## Volume per atom, density and band gap in crystals of space group P-3m1 that contain oxygen

Calculated with HSE06 in the unnamed code: volume per atom, density and band gap of 9 crystals of space group P-3m1 that contain oxygen. Not all of these crystals need be possible to make, and such calculations do not settle it. Some exist only on paper.

```
crystal,volume per atom (Å³),density (g/cm³),band gap (eV)
BaSrCa2Nb2O9,15.6,4.50,4.64
Ti3PO2,11.3,5.08,0.00
Ba2SrCaNb2O9,15.2,5.32,4.50
Ti3NO2,9.5,5.51,0.00
Ti3AsO2,11.7,5.91,0.00
Ti3SbO2,12.6,6.51,0.00
La2O3,16.3,6.63,5.28
Ba3Zr2HfO9,14.7,6.92,4.85
Ba3Zr2PbO9,15.0,7.00,4.57
```

Mean band gap: 0.00 eV for the 4 crystals that contain titanium, 4.77 eV for the others. Crystals with a larger band gap mostly have a larger volume per atom as well. Ba3Zr2HfO9 and Ba2SrCaNb2O9 go against this. Ba3Zr2HfO9 has the larger band gap (4.85 eV against 4.50 eV), yet its volume per atom is smaller: 14.7 Å³ against 15.2 Å³.